Using PBEsol in Quantum ESPRESSO, we obtained the electron affinity and surface energy of 15 films with (11-20) faces that contain nitrogen. The table shows them.

| crystal | crystal structure | film | electron affinity (eV) | surface energy (J/m²) |
|---|---|---|---|---|
| BN(11-20) | wurtzite | 7.6 Å | 2.757 | 2.5 |
| Y2ScAlN4(11-20) | R3m | 4.9 Å | 2.964 | 2.5 |
| GaAlN2(11-20) | R3m | 4.7 Å | 4.013 | 2.3 |
| Y3AlN4(11-20) | R-3m | 8.3 Å | 2.465 | 2.1 |
| Al2GaInN4(11-20) | P3m1 | 4.8 Å | 4.292 | 1.9 |
| AlGaInN3(11-20) | P3m1 | 4.9 Å | 4.378 | 1.8 |
| AlBPN(11-20) | R3m | 4.7 Å | 4.754 | 1.7 |
| NbVN2(11-20) | P3m1 | 6.1 Å | 4.216 | 1.7 |
| AlB2N3(11-20) | P3m1 | 6.9 Å | 3.255 | 1.4 |
| MgGeN2(11-20) | P3m1 | 11.2 Å | 4.128 | 1.1 |
| BaHfN2(11-20) | R3m | 7.3 Å | 2.437 | 0.9 |
| Al2Ga3P4N(11-20) | R3m | 7.5 Å | 4.157 | 0.7 |
| Ca2BrN(11-20) | R-3m | 3.7 Å | 1.836 | 0.6 |
| In2AsN(11-20) | P3m1 | 5.8 Å | 4.632 | 0.5 |
| GaInAsN(11-20) | R3m | 3.6 Å | 3.950 | 0.1 |

Here, knowing the surface energy says little about the electron affinity. For electron affinity, AlBPN(11-20) stands at the top with 4.754 eV. Ca2BrN(11-20) stands at the bottom with 1.836 eV.